The table lists the effective hole mass and minimum direct gap of 11 crystals that contain titanium. All values were calculated with mBJ in VASP. Structure relaxation was done separately, with PBEsol.

```
crystal           structure  hole mass (mₑ)  minimum direct gap (eV)
MgTiO3                  R3c            2.70                      4.4
HfTiPb2O6              I4/m            0.74                      3.1
TiGeO3                 P4mm            0.73                      3.1
SrCaTi2O6              Amm2            1.43                      3.4
TiSi2SnO8              Immm            1.88                      3.1
Sr2TiO4              I4/mmm            1.78                      3.2
TiZn2GeO6                R3            2.93                      3.6
Ti3SiO8                C2/m            2.31                      2.6
TiSnO3     cubic perovskite            0.44                      1.5
Mg2TiSnO6                R3            2.07                      4.4
TiPbSeO2               P4mm            0.57                      1.4
```

The minimum direct gap and the effective hole mass tend to rise together. There may be exceptions. An exception is SrCaTi2O6. Its minimum direct gap of 3.4 eV is larger than the 2.6 eV of Ti3SiO8. Its effective hole mass of 1.43 mₑ is smaller than the 2.31 mₑ of Ti3SiO8.